The following table reports calculated electron affinity and ionisation energy for 7 films that contain tin, obtained with PBEsol+D3(BJ) in GPAW. The crystal structures used in these calculations had been relaxed beforehand with PBEsol.

```
crystal          crystal structure                    film  electron affinity (eV)  ionisation energy (eV)
Ge3Sn(11-20)                  P3m1         8.3 Å, H-capped                    3.51                   4.621
Si3SnC4(11-20)                P3m1                   8.0 Å                    4.73                   5.024
Sn3TeSe3S2(110)                  –  8 Å, Te at the surface                    5.00                   5.386
SnSeS(110)                       –   8 Å, S at the surface                    5.14                   5.815
SnSiO4(100)                P-42_1m                   8.9 Å                    5.46                   7.428
Cs2SnI6(111)                 Fm-3m                  20.0 Å                    5.47                   5.594
SnO2(100)                 P4_2/mnm                  11.9 Å                    6.60                   8.064
```

Of all entries, the ionisation energy is highest for SnO2(100), at 8.064 eV, and lowest for Ge3Sn(11-20), at 4.621 eV. A larger electron affinity is, for most of the crystals, accompanied by a higher ionisation energy. This trend is not without exceptions. Cs2SnI6(111) has a larger electron affinity than SnSeS(110) (5.47 eV against 5.14 eV), yet its ionisation energy is lower (5.594 eV against 5.815 eV). SnSiO4(100) and Cs2SnI6(111) have nearly the same electron affinity (5.46 eV and 5.47 eV) but clearly different values of the ionisation energy (7.428 eV and 5.594 eV).